Computed band gaps of crystals that contain scandium

The following table summarizes calculated band gaps for 10 crystals that contain scandium. The calculations employed PBEsol as implemented in FLEUR. The geometries used here were obtained from an earlier relaxation with r2SCAN. Unlike the other columns, the mean atomic mass is determined by the formula alone and not by the calculations.

```
crystal     structure  mean atomic mass (u)  band gap (eV)
Sc6AlInN8          P2                    33           0.67
Sc2AlInN4        P4mm                    36           0.18
Sc2AlInN4        C2/m                    36           1.51
Sc2AlInN4        P3m1                    36           1.69
ScGaCu2O4        R-3m                    38           1.02
YScIn2N4           Cm                    52           1.12
ScGa3      Cu3Au type                    64           0.00
ScNi2Sn       Heusler                    70           0.00
ScTe         P6_3/mmc                    86           0.00
Sc5Pb3       P6_3/mcm                   106           0.00
```

In general, the mean atomic mass is lower where the band gap is larger, although the relation is not strict. This tendency is not without exceptions. Although YScIn2N4 has the larger band gap (1.12 eV against 0.18 eV for Sc2AlInN4 (P4mm)), its mean atomic mass of 52 u is higher than that of Sc2AlInN4 (P4mm), 36 u. Crystals that contain indium, 5 in number, show a mean band gap of 1.03 eV, whereas the others show a mean of 0.20 eV.

The band gaps reported here, being computed with PBEsol, are likely to be smaller than measured ones. Calculations of this sort leave open whether all the crystals can be produced, as some of them have not been realised beyond theory.